# A table of electron affinity, mean nearest-neighbour distance, surface energy and ionisation energy for films with (100) faces

Here we look at 11 films with (100) faces. Their electron affinity, mean nearest-neighbour distance, surface energy and ionisation energy were calculated with LDA, using VASP, and are given in the table.

| crystal | crystal structure | film | electron affinity (eV) | mean nearest-neighbour distance (Å) | surface energy (J/m²) | ionisation energy (eV) |
|---|---|---|---|---|---|---|
| MgGeN2(100) | Pna2_1 | 8.2 Å | 3.7 | 1.837 | 1.921 | 5.119 |
| Sc3Ga2N5(100) | C2/m | 10.4 Å | 4.1 | 2.057 | 1.881 | 4.971 |
| TiO2(100) | Pbcn | 6.8 Å | 5.6 | 1.829 | 1.580 | 8.107 |
| LaLuO3(100) | Pnma | 11.8 Å | 2.4 | 2.167 | 1.290 | 5.631 |
| B3SbAs2(100) | Imm2 | 3.5 Å | 4.4 | 1.999 | 1.261 | 5.383 |
| Zr2TeSO2(100) | P2_1 | 17.4 Å | 4.6 | 2.253 | 1.085 | 5.523 |
| Ga3SbAsP(100) | Imm2 | 8.1 Å | 4.3 | 2.406 | 0.748 | 4.807 |
| In3AsP2(100) | Imm2 | 8.3 Å | 4.2 | 2.521 | 0.718 | 5.279 |
| In5SbAs2P2(100) | I-4m2 | 6.4 Å | 4.9 | 2.581 | 0.683 | 4.892 |
| GaIn2As3(100) | I-4m2 | 4.2 Å | 4.1 | 2.483 | 0.571 | 5.225 |
| Ga2InSb3(100) | I-4m2 | 4.4 Å | 4.2 | 2.619 | 0.515 | 4.904 |

Most of the time, the crystals whose mean nearest-neighbour distance is larger are the ones whose surface energy is lower. One case that goes against this is MgGeN2(100) compared with TiO2(100). With a mean nearest-neighbour distance of 1.837 Å against 1.829 Å, MgGeN2(100) has the larger mean nearest-neighbour distance, but its surface energy of 1.921 J/m² is higher than the 1.580 J/m² of TiO2(100). The 4 crystals that contain indium have a mean surface energy of 0.622 J/m², compared with 1.395 J/m² for the others.